Scope: 9 crystals of space group P6_3/mmc. Quantities: mean nearest-neighbour distance, minimum optical phonon frequency and maximum zone-centre phonon frequency without LO shift. All were calculated with optB88-vdW in SIESTA.

```json
[
  {"crystal": "Na3Bi", "mean nearest-neighbour distance (Å)": 3.178, "min. optical phonon at Γ (cm⁻¹)": 35.8, "max. phonon at Γ, no LO shift (cm⁻¹)": 183},
  {"crystal": "Na3Sb", "mean nearest-neighbour distance (Å)": 3.122, "min. optical phonon at Γ (cm⁻¹)": 47.0, "max. phonon at Γ, no LO shift (cm⁻¹)": 200},
  {"crystal": "Sn", "mean nearest-neighbour distance (Å)": 2.889, "min. optical phonon at Γ (cm⁻¹)": 19.4, "max. phonon at Γ, no LO shift (cm⁻¹)": 184},
  {"crystal": "WTe2", "mean nearest-neighbour distance (Å)": 2.769, "min. optical phonon at Γ (cm⁻¹)": 22.0, "max. phonon at Γ, no LO shift (cm⁻¹)": 227},
  {"crystal": "HfSe2", "mean nearest-neighbour distance (Å)": 2.715, "min. optical phonon at Γ (cm⁻¹)": 24.0, "max. phonon at Γ, no LO shift (cm⁻¹)": 226},
  {"crystal": "TaSi", "mean nearest-neighbour distance (Å)": 2.508, "min. optical phonon at Γ (cm⁻¹)": 64.7, "max. phonon at Γ, no LO shift (cm⁻¹)": 452},
  {"crystal": "Si", "mean nearest-neighbour distance (Å)": 2.385, "min. optical phonon at Γ (cm⁻¹)": 105.0, "max. phonon at Γ, no LO shift (cm⁻¹)": 502},
  {"crystal": "GaS", "mean nearest-neighbour distance (Å)": 2.381, "min. optical phonon at Γ (cm⁻¹)": 35.6, "max. phonon at Γ, no LO shift (cm⁻¹)": 357},
  {"crystal": "LiScO2", "mean nearest-neighbour distance (Å)": 1.867, "min. optical phonon at Γ (cm⁻¹)": -138.2, "max. phonon at Γ, no LO shift (cm⁻¹)": 936}
]
```

Na3Bi has the largest mean nearest-neighbour distance in the table, at 3.178 Å. LiScO2 has the smallest, at 1.867 Å. In most cases, a larger mean nearest-neighbour distance goes with a lower maximum zone-centre phonon frequency without LO shift. Na3Sb and Sn do not fit. With 3.122 Å against 2.889 Å, Na3Sb has the larger mean nearest-neighbour distance. Its maximum zone-centre phonon frequency without LO shift, 200 cm⁻¹, is nonetheless higher than that of Sn, 184 cm⁻¹. Read negative values as imaginary frequencies. Any such value means this form of the structure is not stable.